## Calculated minimum direct gap and formation energy of crystals of space group P2/m

For 7 crystals of space group P2/m, the minimum direct gap and formation energy were calculated with PBEsol. The calculations were performed with ABINIT, and the results are collected in the table.

| crystal | minimum direct gap (eV) | formation energy (eV/atom) |
|---|---|---|
| Nb2O5 | 2.540 | -2.693 |
| ScAlCu2O4 | 2.020 | -2.221 |
| AlGaCu2O4 | 1.460 | -1.740 |
| ScInCu2O4 | 1.397 | -1.753 |
| AlInCu2O4 | 1.138 | -1.569 |
| FeRuS4 | 1.015 | -0.667 |
| GaInCu2O4 | 0.588 | -1.225 |

The formation energies and minimum direct gaps in the table are broadly anticorrelated: crystals with a higher formation energy mostly show a smaller minimum direct gap. An exception to this trend is AlGaCu2O4: its formation energy is higher than that of ScInCu2O4 (-1.740 eV/atom vs -1.753 eV/atom), yet its minimum direct gap is larger (1.460 eV vs 1.397 eV). With 2.540 eV, Nb2O5 has the largest minimum direct gap of all crystals in the table, whereas the minimum direct gap of GaInCu2O4 is smallest, at 0.588 eV. Calculations of this kind do not show whether all of these crystals can be made, and some of them exist only on paper.